This entry records calculated c-axis product of resistivity and mean free path, elastic constant C12, elastic constant C33 and elastic constant C11 for 13 crystals of four elements. All values were obtained with PBEsol as implemented in the unnamed plane-wave code.

| crystal | structure | c-axis product of resistivity and mean free path (×10⁻¹⁶ Ω m²) | C12 (GPa) | C33 (GPa) | C11 (GPa) |
|---|---|---|---|---|---|
| V2WCN2 | P3m1 | 62.194 | 213.43 | 909.25 | 678 |
| Al3NiRhRu | P4mm | 25.608 | 135.19 | 351.68 | 327 |
| TaAlCoNi | P4mm | 19.634 | 154.28 | 306.50 | 308 |
| Zr2Mo2CN | I-4m2 | 19.607 | 120.67 | 198.78 | 372 |
| InAuPd2Sn | P3m1 | 15.764 | 115.33 | 206.09 | 179 |
| TiAlCoCu | P4mm | 15.698 | 115.57 | 217.11 | 227 |
| Ta2VWC2 | P3m1 | 12.762 | 168.36 | 495.84 | 498 |
| Al3NiAgIr | P4mm | 12.700 | 102.95 | 165.44 | 274 |
| AlCuAgIr | P3m1 | 11.557 | 123.29 | 296.19 | 285 |
| TaAlNiRu | P4mm | 10.430 | 148.33 | 251.93 | 274 |
| ZrAlCuAg | P4mm | 9.315 | 109.68 | 147.43 | 145 |
| TaWMoN3 | R3 | 6.522 | 199.57 | 780.24 | 657 |
| TaVWC2 | R3m | 6.447 | 149.73 | 492.85 | 508 |

The c-axis product of resistivity and mean free path and the elastic constant C11 do not appear to be related in any clear way here. For Ta2VWC2 and Al3NiAgIr the c-axis product of resistivity and mean free path is 12.762 ×10⁻¹⁶ Ω m² and 12.700 ×10⁻¹⁶ Ω m², nearly equal, whereas the elastic constant C11 is clearly different, 498 GPa and 274 GPa.